AM05 calculations in VASP supplied the density of states near the Fermi level, volume per atom and density of the 8 crystals that contain mercury in the following table. The mean atomic mass is fixed by the composition and is not an outcome of the calculations.

| crystal | DOS within 0.2 eV of the Fermi level (states/eV per atom) | mean atomic mass (u) | volume per atom (Å³) | density (g/cm³) |
|---|---|---|---|---|
| BaHg (CsCl type) | 0.7 | 169 | 34.83 | 8.1 |
| CdHgAsCl (P3m1) | 0.2 | 106 | 30.19 | 5.8 |
| CdHgS2 (R-3m) | 0.3 | 94 | 20.25 | 7.7 |
| HgPdPb4 (I422) | 0.4 | 189 | 25.57 | 12.3 |
| Hg4Se3S (Pm-3m) | 0.5 | 134 | 22.41 | 9.9 |
| CdHgSbCl (P3m1) | 0.2 | 118 | 34.14 | 5.7 |
| NaHgCl2 (P4/mmm) | 0.2 | 74 | 25.14 | 4.9 |
| HgSn2Te2Se (P3m1) | 0.4 | 129 | 28.22 | 7.6 |

The density of states near the Fermi level and the density broadly go together: crystals whose density of states near the Fermi level is higher mostly have a higher density. The tendency fails for BaHg relative to HgPdPb4: the density of states near the Fermi level is higher for BaHg (0.7 states/eV per atom, as against 0.4 states/eV per atom), whereas the density is lower (8.1 g/cm³, as against 12.3 g/cm³). The 3 crystals that contain chlorine have a mean density of states near the Fermi level of 0.2 states/eV per atom, the remainder one of 0.5 states/eV per atom.